# The outward shift of the neighbours, maximum shift of a host atom and defect formation energy of point defects in crystals that contain gold

Below are 9 point defects in crystals that contain gold. For each, the outward shift of the neighbours, maximum shift of a host atom and defect formation energy were calculated. The calculations used MACE-MPA-0 in MACE.

| crystal | crystal structure | defect | mean outward shift of neighbours (Å) | max. shift of a host atom (Å) | defect formation energy (eV) |
|---|---|---|---|---|---|
| LuInAu2 | Heusler | Lu-on-Au antisite, cell of 32 atoms | 0.16 | 0.22 | 1.101 |
| AgAu | R-3m | Ag-on-Au antisite, cell of 32 atoms | 0.00 | 0.01 | -0.090 |
| InAuO2 | R-3m | In-on-Au antisite, cell of 28 atoms | -0.01 | 0.13 | -1.184 |
| Ti3Au | Pm-3n | Ti-on-Au antisite, cell of 32 atoms | -0.02 | 0.03 | 0.432 |
| CaAu5 | F-43m | Ca vacancy, cell of 23 atoms | -0.03 | 0.49 | 3.246 |
| MnAu2 | I4/mmm | Mn vacancy, cell of 26 atoms | -0.03 | 0.04 | 1.056 |
| LiLa4AuO8 | Cmmm | Au-on-La antisite (site 2 of 2), cell of 28 atoms | -0.03 | 0.37 | 8.613 |
| Ni2AuSn | Heusler | Au vacancy, cell of 31 atoms | -0.08 | 0.08 | 0.837 |
| AuO | C2/c | O vacancy, cell of 31 atoms | -0.32 | 0.53 | 1.493 |

Crystals with a higher defect formation energy mostly have a larger maximum shift of a host atom as well. Check the Ti-on-Au antisite in Ti3Au and the In-on-Au antisite in InAuO2 for yourself. The Ti-on-Au antisite in Ti3Au has the higher defect formation energy (0.432 eV, against -1.184 eV for the In-on-Au antisite in InAuO2), yet its maximum shift of a host atom (0.03 Å) is smaller than that of the In-on-Au antisite in InAuO2 (0.13 Å).

The Au-on-La antisite in LiLa4AuO8 and the O vacancy in AuO form another exception. The Au-on-La antisite in LiLa4AuO8 has the higher defect formation energy, 8.613 eV against 1.493 eV. Its maximum shift of a host atom is nonetheless smaller, 0.37 Å against 0.53 Å. For the O vacancy in AuO, the maximum shift of a host atom is 0.53 Å. No other crystal here reaches that. At the other end stands the Ag-on-Au antisite in AgAu, with 0.01 Å. The mean maximum shift of a host atom is 0.34 Å for the 3 crystals that contain oxygen. It is 0.14 Å for the remaining ones.